Crystals of space group I-4m2: calculated mean nearest-neighbour distance, density and minimum direct gap

Table 1 lists the mean nearest-neighbour distance, density and minimum direct gap of 7 crystals of space group I-4m2. I calculated all values with PBE+D3(BJ) in Quantum ESPRESSO.

```
crystal    mean nearest-neighbour distance (Å)  density (g/cm³)  minimum direct gap (eV)
Zn5Se3S2                                  2.38              4.9                     1.56
ZnCd2Te3                                  2.74              5.8                     0.82
RbMg2AsSe                                 2.67              3.0                     0.71
Si2CO2                                    1.72              3.1                     2.77
Ge2CO2                                    1.85              5.2                     1.47
SiO2                                      1.62              1.6                     5.71
AlIn2As2P                                 2.51              4.8                     0.63
```

As a rule, though not without exception, a crystal with a larger mean nearest-neighbour distance has a smaller minimum direct gap here. The trend breaks down for ZnCd2Te3 relative to AlIn2As2P. Its mean nearest-neighbour distance is larger, at 2.74 Å against 2.51 Å, but its minimum direct gap is larger, at 0.82 eV against 0.63 eV. At 2.74 Å, the mean nearest-neighbour distance of ZnCd2Te3 is the largest in the table. The smallest mean nearest-neighbour distance, 1.62 Å, belongs to SiO2.